# Calculated volume per atom, density and formation energy of crystals of space group P4mm

Listed here are 7 crystals of space group P4mm together with their volume per atom, density and formation energy. The calculations used PBEsol as implemented in VASP. Unlike the other columns, the mean atomic mass needs no calculation beyond the formula.

```
crystal      volume per atom (Å³)  mean atomic mass (u)  density (g/cm³)  formation energy (eV/atom)
LiGa3Tl3Bi                 23.488                   130            9.175                       -0.04
Zn3Ag3Au2                  15.680                   114           12.095                       -0.12
Ag8Sb3As                   19.695                   109            9.156                        0.06
Ag2PbAsP                   23.465                   106            7.485                        0.24
CoPt3Si2Ge2                14.243                   106           12.323                       -0.45
WSiGe                      14.148                    95           11.133                       -0.22
WMoSi3Ge                   13.720                    73            8.809                       -0.41
```

As a rule, the entries with a higher mean atomic mass are also those with a larger volume per atom. The trend does not hold for Zn3Ag3Au2 and Ag2PbAsP. Although the mean atomic mass of Zn3Ag3Au2 is higher (114 u versus 106 u), its volume per atom is smaller (15.680 Å³ versus 23.465 Å³).